This entry collects minimum direct gap and electron affinity of 11 films that contain gallium, each obtained with LDA in SIESTA. Before these calculations, all structures had been relaxed with PBEsol.

```
crystal	crystal structure	film	minimum direct gap (eV)	electron affinity (eV)
AlGaSbP(11-20)	P3m1	6.1 Å	0.7	4.751
Ga2AsCl(100)	Pmn2_1	4.0 Å	1.4	4.152
LiGaS2(11-20)	P3m1	11.4 Å	1.5	4.404
ScZnGaO4(11-20)	R3m	8.2 Å	2.7	3.497
Al2GaIn2As5(010)	Cm	8.3 Å	1.3	4.127
GaIn2AsP2(11-20)	P3m1	8.2 Å	1.3	4.087
Al5GaN6(10-10)	P31m	4.7 Å	2.0	3.693
AlGa2N3(11-20)	P3m1	7.9 Å	1.8	4.050
Ga4InAs5(100)	I-4	18.2 Å	0.9	4.234
GaCuS2(11-20)	P3m1	3.7 Å	2.3	3.569
AlGa4InAs6(010)	Cm	12.2 Å	1.1	4.278
```

A larger minimum direct gap generally goes with a smaller electron affinity across these crystals. Compare LiGaS2(11-20) with Al2GaIn2As5(010): the minimum direct gap is 1.5 eV against 1.3 eV, while the electron affinity is 4.404 eV against 4.127 eV, so the electron affinity of LiGaS2(11-20) is larger despite its larger minimum direct gap. The electron affinities span 3.497 eV (ScZnGaO4(11-20)) to 4.751 eV (AlGaSbP(11-20)).